Calculation of formation energy, volume per atom and minimum optical phonon frequency for crystals that contain gallium

The formation energy, volume per atom and minimum optical phonon frequency of 7 crystals that contain gallium have been calculated with PBE, using CP2K 2026.2. The results are collected in the following table.

```
crystal	structure	formation energy (eV/atom)	volume per atom (Å³)	min. optical phonon at Γ (cm⁻¹)
GaInSbAs	P222_1	-0.1900	30.118	-112.1
Al4GaAs5	Imm2	-0.4783	23.753	-93.7
AlGa2In2Sb5	R3m	-0.1375	32.893	-52.8
AlGaBi2	P4/mmm	0.1945	26.237	-44.7
Ga2InCuO4	P-6m2	-1.3357	12.453	47.7
YGaN2	R3m	-0.8222	15.266	105.0
Lu3GaO6	R3	-3.0346	12.920	110.2
```

Of all entries, Lu3GaO6 has the highest minimum optical phonon frequency, at 110.2 cm⁻¹, while GaInSbAs has the lowest, at -112.1 cm⁻¹. Where the minimum optical phonon frequency is higher, the volume per atom is mostly smaller. This tendency is not followed by AlGa2In2Sb5 and GaInSbAs. Although AlGa2In2Sb5 has the higher minimum optical phonon frequency (-52.8 cm⁻¹, compared with -112.1 cm⁻¹ for GaInSbAs), its volume per atom of 32.893 Å³ is larger than the 30.118 Å³ of GaInSbAs. The mean minimum optical phonon frequency is -63.7 cm⁻¹ for the 3 crystals that contain aluminium and 37.7 cm⁻¹ for all others.

The phonon frequencies are tabulated with imaginary frequencies given a negative sign. An imaginary frequency signals that the structure, as set up, is not stable.